Mean nearest-neighbour distance and minimum direct gap of sheets that contain selenium from calculation

For 17 sheets that contain selenium, we calculated the mean nearest-neighbour distance and minimum direct gap with PBEsol, using GPAW. The results are given below.

| crystal | mean nearest-neighbour distance (Å) | minimum direct gap (eV) |
|---|---|---|
| Bi2Se2S | 2.860 | 1.173 |
| Bi5SbSe9 | 2.850 | 0.914 |
| Pb4TeSeS2 | 2.761 | 1.101 |
| InSb3Se6 | 2.756 | 1.028 |
| SbAsSe3 | 2.717 | 0.958 |
| HgSnSe2 | 2.670 | 0.396 |
| Cd2SeS | 2.663 | 1.774 |
| GaGeBiSe4 | 2.628 | 0.394 |
| GaAsTeSe2 | 2.615 | 1.155 |
| ZrHfTiSe6 | 2.586 | 0.588 |
| Hf3TeSeS4 | 2.579 | 1.269 |
| TiSe2 | 2.535 | 0.749 |
| WSe2 | 2.524 | 1.691 |
| Ti2Se3S | 2.479 | 0.376 |
| ZnGeSe2 | 2.456 | 0.805 |
| Al4TeSeS2 | 2.415 | 1.197 |
| HgPSe2S | 2.207 | 1.488 |

The minimum direct gap is largest for Cd2SeS (1.774 eV) and smallest for Ti2Se3S (0.376 eV). The mean nearest-neighbour distance and the minimum direct gap show no clear relation in this set. Averaged over the 3 crystals that contain titanium, the minimum direct gap is 0.571 eV, against 1.096 eV for the other crystals.